Computed density and volume per atom for crystals that contain rhenium

The table below collects the density and volume per atom for 18 crystals that contain rhenium, computed with r2SCAN+rVV10 in VASP 6.6.1. One column doesn't come from the calculations at all. The mean atomic mass follows directly from each formula.

| crystal | structure | mean atomic mass (u) | density (g/cm³) | volume per atom (Å³) |
|---|---|---|---|---|
| Re2Cl5O4 | P1 | 56 | 4.348 | 21.3 |
| ReMoSe4 | C2/m | 100 | 8.069 | 20.5 |
| ReSnSe2S2 | P3m1 | 88 | 6.736 | 21.7 |
| PtReTe2Se2 | Pm | 132 | 9.470 | 23.2 |
| ReNCl4 | I4 | 57 | 4.224 | 22.4 |
| ReMo3S8 | Pmm2 | 61 | 5.619 | 18.0 |
| ReMo3S8 | Imm2 | 61 | 5.617 | 18.0 |
| ReWTe4 | P-6m2 | 147 | 9.303 | 26.2 |
| ReTe2 | CdI2 type | 147 | 9.481 | 25.8 |
| ReTe2 | Pa-3 | 147 | 10.617 | 23.0 |
| ReTe2 | P6_3/mmc | 147 | 9.250 | 26.4 |
| ReMo3Se8 | Imm2 | 92 | 7.402 | 20.7 |
| ReSnS4 | P2/m | 72 | 5.918 | 20.3 |
| ReW2MoSe8 | Pm | 107 | 8.345 | 21.3 |
| ReMo2S6 | Cm | 63 | 5.855 | 18.0 |
| ReTeS | P6_3mc | 115 | 9.179 | 20.9 |
| NbReSe2S2 | P3m1 | 84 | 6.945 | 20.0 |
| PdReTe2Se2 | Pm | 118 | 8.573 | 22.8 |

There's a trend here: go to a higher mean atomic mass and the volume per atom tends to be larger too. Take ReMoSe4 and ReNCl4, though. The mean atomic mass of ReMoSe4 is higher, 100 u to 57 u, but its volume per atom, at 20.5 Å³, is smaller than the 22.4 Å³ of ReNCl4. The 7 crystals that contain tellurium have a mean volume per atom of 24.0 Å³, and the rest a mean of 20.2 Å³.